Each row of the table is one of 8 point defects in crystals that contain magnesium. The columns give the maximum atomic spin moment and maximum gap near the Fermi level. All entries were obtained with r2SCAN+rVV10 in VASP. The crystal structures had been relaxed with r2SCAN before these calculations.

| crystal | crystal structure | defect | max. spin moment of an atom (μB) | max. gap near the Fermi level (eV) |
|---|---|---|---|---|
| MgGeP2 | I-42d | Sn-doped, cell of 32 atoms | 0.416 | 0.55 |
| Mg2CdSe2S | Cmc2_1 | 25% As | 0.329 | 1.36 |
| Mg2ZrO4 | I-42d | 12.5% N | 0.556 | 1.80 |
| MgMnO2 | P2_1/m | O interstitial, cell of 33 atoms | 4.464 | 2.12 |
| Mg4CdSe5 | R3m | Mg vacancy (site 3 of 4), cell of 29 atoms | 0.278 | 2.12 |
| MgZnO2 | Pmmn | 25% Na | 0.166 | 2.69 |
| MgTiO3 | R-3 | 12.5% Nb | 0.140 | 3.86 |
| Mg2Hf3O8 | P6_3mc | Hf vacancy, cell of 25 atoms | 0.000 | 4.58 |

- No crystal in the table exceeds the maximum gap near the Fermi level of the Hf vacancy in Mg2Hf3O8, which is 4.58 eV. None falls below that of Sn-doped MgGeP2, which is 0.55 eV.
- The maximum gap near the Fermi level and the maximum atomic spin moment tend to move in opposite directions. This holds for most entries.
- An exception appears with the O interstitial in MgMnO2 and Mg2CdSe2S with 25% As. With 2.12 eV, the O interstitial in MgMnO2 has the larger maximum gap near the Fermi level, while Mg2CdSe2S with 25% As has 1.36 eV. The maximum atomic spin moment of the O interstitial in MgMnO2, 4.464 μB, is larger than the 0.329 μB of Mg2CdSe2S with 25% As.
- The mean maximum gap near the Fermi level is 3.01 eV for the 5 crystals that contain oxygen. For the rest it is 1.34 eV.